### Computed maximum zone-centre phonon frequency without LO shift and mean nearest-neighbour distance for crystals of three elements

The following table holds maximum zone-centre phonon frequency without LO shift and mean nearest-neighbour distance of 14 crystals of three elements, as computed with SevenNet-0 in SevenNet 0.13.0. Mean atomic mass needs no calculation. The formula fixes it.

| crystal | max. phonon at Γ, no LO shift (cm⁻¹) | mean nearest-neighbour distance (Å) | mean atomic mass (u) |
|---|---|---|---|
| InCuO (Cmme) | 662.34 | 1.9967 | 64.79 |
| Cd2AsF (P-6m2) | 191.17 | 2.6136 | 79.69 |
| ZnBe3O4 (Amm2) | 865.17 | 1.6682 | 19.55 |
| Zn2PdPt (P4/mmm) | 177.88 | 2.6633 | 108.06 |
| TaNb2C3 (Cm) | 634.84 | 2.2346 | 67.13 |
| Zr4Se3S5 (Cm) | 310.11 | 2.6083 | 63.51 |
| Mg3ZnO4 (Cmmm) | 547.19 | 2.1253 | 25.29 |
| TaNbSe5 (I4mm) | 302.69 | 2.4566 | 95.53 |
| MnFePt6 (P4/mmm) | 173.91 | 2.7395 | 160.16 |
| InCu3O2 (Pmma) | 647.78 | 1.9351 | 56.24 |
| Na3BrCl2 (I4/mmm) | 164.99 | 2.8453 | 36.63 |
| ZnSn5O6 (P-3m1) | 390.18 | 2.4531 | 62.91 |
| Hf2TiC3 (Immm) | 615.39 | 2.2596 | 73.48 |
| NbAlC (P4/nmm) | 509.09 | 2.0478 | 43.97 |

We see a general tendency for a larger mean nearest-neighbour distance to go with a lower maximum zone-centre phonon frequency without LO shift. Not every pair follows the pattern. For TaNb2C3 and NbAlC, the mean nearest-neighbour distances are 2.2346 Å and 2.0478 Å, so TaNb2C3 has the larger mean nearest-neighbour distance, yet the maximum zone-centre phonon frequencies without LO shift are 634.84 cm⁻¹ and 509.09 cm⁻¹, and the maximum zone-centre phonon frequency without LO shift of TaNb2C3 is the higher one. Among these crystals, ZnBe3O4 shows the highest maximum zone-centre phonon frequency without LO shift (865.17 cm⁻¹), while Na3BrCl2 shows the lowest (164.99 cm⁻¹).